### Exercise: band gap, effective hole mass and effective electron mass of crystals that contain tin

This exercise uses calculated data for 12 crystals that contain tin. The table gives band gap, effective hole mass and effective electron mass, obtained with mBJ in VASP. The geometries used here come from an earlier relaxation with r2SCAN.

| crystal | structure | band gap (eV) | hole mass (mₑ) | electron mass (mₑ) |
|---|---|---|---|---|
| Mg2GeSnAs2P2 | C2 | 1.9 | 0.4 | 0.19 |
| Sc2SnPbO6 | R3 | 3.4 | 3.3 | 0.94 |
| ZrHfSn2O8 | P-1 | 4.2 | 2.1 | 0.51 |
| TaIrSn | half-Heusler | 1.1 | 0.7 | 0.30 |
| SiGe2SnO8 | Imm2 | 3.6 | 1.7 | 0.32 |
| ZrHfSn2O8 | P2_1 | 4.2 | 2.1 | 0.51 |
| Si3SnO8 | Pmmm | 4.7 | 1.7 | 0.40 |
| Si10GeSn5 | P2 | 0.5 | 0.2 | 0.27 |
| HfSiSn2O8 | Pmmm | 3.2 | 2.6 | 0.36 |
| Sr3HfSn2O9 | P4/mmm | 3.6 | 1.9 | 0.35 |
| CaCdSn2O6 | R3 | 3.7 | 2.6 | 0.37 |
| Ca3Sn2O7 | Cmcm | 4.0 | 2.5 | 0.58 |

Next we compare the effective electron mass with the effective hole mass. Crystals with a larger effective electron mass mostly have a larger effective hole mass as well. An exception to the trend: ZrHfSn2O8 (P-1) has a larger effective electron mass than HfSiSn2O8 (0.51 mₑ against 0.36 mₑ), but a smaller effective hole mass (2.1 mₑ against 2.6 mₑ).